Listed below are the elastic constant C12, volume per atom and minimum optical phonon frequency of 12 crystals that contain aluminium, as calculated with PET-OMat-S in UPET.

```
crystal            C12 (GPa)  volume per atom (Å³)  min. optical phonon at Γ (cm⁻¹)
Sc3AlC (Pm-3m)         42.34                  18.4                           182.90
TaAlCoRu (P4mm)       164.83                  14.1                           140.73
ZrAl8 (I4/mmm)         65.98                  17.1                           105.90
Al2NiAu (P3m1)        101.26                  15.1                            77.83
AlB2Sb2As (P3m1)       43.56                  20.2                            74.86
HfAlPd6 (P4/mmm)      136.40                  15.5                            56.19
Al2Cd (CdI2 type)      64.72                  18.7                            46.89
YAlAsP (R3m)           34.79                  26.8                            40.41
AlIn4P5 (R3m)          40.08                  25.2                            40.02
Al4GaInAs6 (P3m1)      38.17                  24.5                            34.87
Al2GaIn2As5 (R3m)      34.91                  25.9                            34.23
AlAu5 (R32)           139.66                  17.5                            16.84
```

A larger volume per atom usually comes with a lower elastic constant C12 in this table, with some exceptions. For AlAu5 and Al2NiAu the tendency is reversed: volume per atom 17.5 Å³ against 15.1 Å³, elastic constant C12 139.66 GPa against 101.26 GPa, so AlAu5 has the larger volume per atom but the higher elastic constant C12. A mean elastic constant C12 of 37.86 GPa is found for the 4 crystals that contain arsenic, and one of 94.41 GPa for all others.